**Computed maximum zone-centre phonon frequency without LO shift and heat capacity at 300 K, crystals that contain sulfur**

The table lists the maximum zone-centre phonon frequency without LO shift and heat capacity at 300 K of 9 crystals that contain sulfur, calculated with PET-OMAD-S in UPET.

| crystal | max. phonon at Γ, no LO shift (cm⁻¹) | isobaric heat capacity at 300 K (J/(K·mol of atoms)) |
|---|---|---|
| PbSnS2 (R-3m) | 221.1 | 26.02 |
| KLuS2 (R-3m) | 244.9 | 23.91 |
| BaS3 (P-42_1m) | 460.3 | 23.58 |
| PdAsS (P2_13) | 320.6 | 23.28 |
| SiS2 (Cc) | 560.3 | 20.75 |
| Cd3HgS4 (P-4m2) | 281.7 | 23.29 |
| ZrSnS4 (I-4) | 367.0 | 22.97 |
| ZnCu2GeS4 (I-42m) | 362.6 | 22.66 |
| RbBiS2 (R-3m) | 247.0 | 24.95 |

The extremes of maximum zone-centre phonon frequency without LO shift are 560.3 cm⁻¹ for SiS2 and 221.1 cm⁻¹ for PbSnS2. Crystals with a higher maximum zone-centre phonon frequency without LO shift mostly have a lower heat capacity at 300 K. Compare BaS3 and PdAsS. The maximum zone-centre phonon frequency without LO shift is 460.3 cm⁻¹ for BaS3 and 320.6 cm⁻¹ for PdAsS, and the heat capacity at 300 K is 23.58 J/(K·mol of atoms) for BaS3 and 23.28 J/(K·mol of atoms) for PdAsS. The crystal with the higher maximum zone-centre phonon frequency without LO shift thus has the higher heat capacity at 300 K, against the tendency.